Calculated electron affinity and ionisation energy of films that contain oxygen

Below are 12 films that contain oxygen with their electron affinity and ionisation energy. The values come from calculations with PBE, run in VASP 6.6.1.

| crystal | crystal structure | film | electron affinity (eV) | ionisation energy (eV) |
|---|---|---|---|---|
| Ag2O3(010) | Fdd2 | 12.9 Å | 6.43 | 6.64 |
| GeSnO4(100) | Pmn2_1 | 7.7 Å | 6.24 | 6.63 |
| GeO2(001) | P4_12_12 | 5.5 Å | 6.03 | 8.14 |
| SnO2(001) | – | 8 Å, Sn at the surface | 5.97 | 6.42 |
| HfVO4(010) | Pc | 14.8 Å | 4.62 | 4.75 |
| TiO2(010) | Pbcn | 5.6 Å | 4.62 | 7.32 |
| ZnAlInO4(11-20) | R3m | 8.2 Å | 4.42 | 6.05 |
| ZnO(110) | zinc blende | 4.9 Å | 4.36 | 5.86 |
| HfWO4(100) | P2_1 | 14.9 Å | 4.28 | 4.42 |
| Mg3ZnO4(11-20) | R-3m | 7.6 Å | 3.38 | 4.65 |
| ScTaO4(010) | C2/c | 5.4 Å | 2.76 | 6.40 |
| Y2O3(0001) | R-3c | 12.7 Å | 1.19 | 3.43 |

GeO2(001) has the highest ionisation energy in the table, 8.14 eV. Y2O3(0001) has the lowest ionisation energy, 3.43 eV. Crystals with a larger electron affinity mostly have a higher ionisation energy too.

Not every pair fits. For HfVO4(010) the electron affinity is 4.62 eV, for ScTaO4(010) it is 2.76 eV, so HfVO4(010) has the larger electron affinity. Its ionisation energy, 4.75 eV, is still lower than that of ScTaO4(010), 6.40 eV. Ag2O3(010) and GeO2(001) likewise do not follow the tendency. With 6.43 eV, the electron affinity of Ag2O3(010) is larger than the 6.03 eV of GeO2(001). Its ionisation energy of 6.64 eV is nonetheless lower than 8.14 eV.